### The basal-plane thermal expansion coefficient at 300 K, Poisson's ratio and Young's modulus of crystals that contain barium

Here are the basal-plane thermal expansion coefficient at 300 K, Poisson's ratio and Young's modulus I calculated for 12 crystals that contain barium, using PBEsol as implemented in Quantum ESPRESSO.

| crystal | structure | basal-plane thermal expansion coefficient at 300 K (×10⁻⁶/K) | Poisson's ratio | Young's modulus (GPa) |
|---|---|---|---|---|
| BaZrO3 | I4/mcm | 14.6 | 0.2735 | 214.38 |
| BaO2 | I4/mmm | 37.6 | 0.2879 | 100.91 |
| BaAlSiH | P3m1 | 6.9 | 0.1932 | 98.59 |
| BaSi2 | CdI2 type | 12.6 | 0.2226 | 96.16 |
| BaAlGeH | P3m1 | 8.7 | 0.1891 | 95.15 |
| BaMg2As2 | P-3m1 | 11.7 | 0.2125 | 84.46 |
| BaAgAs | P-6m2 | 12.5 | 0.2567 | 77.18 |
| BaCd2As2 | P-3m1 | 11.8 | 0.2697 | 72.31 |
| BaMg2Sb2 | P-3m1 | 11.8 | 0.2318 | 63.68 |
| BaLiAs | P-6m2 | 17.0 | 0.2314 | 60.34 |
| BaICl | P4/nmm | 33.1 | 0.3050 | 34.06 |
| Ba2Hg | I4/mmm | 19.6 | 0.2490 | 26.74 |

The basal-plane thermal expansion coefficient at 300 K follows the Poisson's ratio fairly well, in the sense that crystals whose Poisson's ratio is higher mostly have a larger basal-plane thermal expansion coefficient at 300 K too. An example that does not follow the pattern is BaCd2As2, whose Poisson's ratio of 0.2697 exceeds the 0.2314 of BaLiAs, while the basal-plane thermal expansion coefficient at 300 K of BaCd2As2 (11.8 ×10⁻⁶/K) is smaller than that of BaLiAs (17.0 ×10⁻⁶/K). BaZrO3 is likewise out of line when set next to Ba2Hg. It has the higher Poisson's ratio of the two (0.2735, against 0.2490 for Ba2Hg), while its basal-plane thermal expansion coefficient at 300 K of 14.6 ×10⁻⁶/K is smaller than the 19.6 ×10⁻⁶/K found for Ba2Hg. The Poisson's ratio ranges from 0.1891 for BaAlGeH up to 0.3050 for BaICl.